# Calculated bulk modulus, heat capacity at 300 K and lattice thermal conductivity at 300 K for crystals that contain aluminium

For each of 6 crystals that contain aluminium, the bulk modulus, heat capacity at 300 K and lattice thermal conductivity at 300 K were calculated with PET-OMAD-S, using UPET, and are entered in the table.

```
crystal            bulk modulus (GPa)  isobaric heat capacity at 300 K (J/(K·mol of atoms))  lattice thermal conductivity at 300 K (W/(m K))
AlIn2Sb3 (Imm2)                    45                                                  23.8                                             10.4
Al2InAs3 (Imm2)                    62                                                  22.8                                             17.8
Al2InAsP2 (I-4m2)                  71                                                  21.9                                             23.5
Al3InP4 (P-43m)                    78                                                  21.3                                             26.1
AlN (zinc blende)                 194                                                  15.5                                            309.6
Sc2AlInN4 (R-3m)                  204                                                  19.5                                              8.6
```

Range of bulk modulus: from 45 GPa for AlIn2Sb3 up to 204 GPa for Sc2AlInN4. There is a general tendency here for a higher bulk modulus to go with a lower heat capacity at 300 K. Compare Sc2AlInN4 with AlN: Sc2AlInN4 has the higher bulk modulus (204 GPa against 194 GPa) but the higher heat capacity at 300 K (19.5 J/(K·mol of atoms) against 15.5 J/(K·mol of atoms)).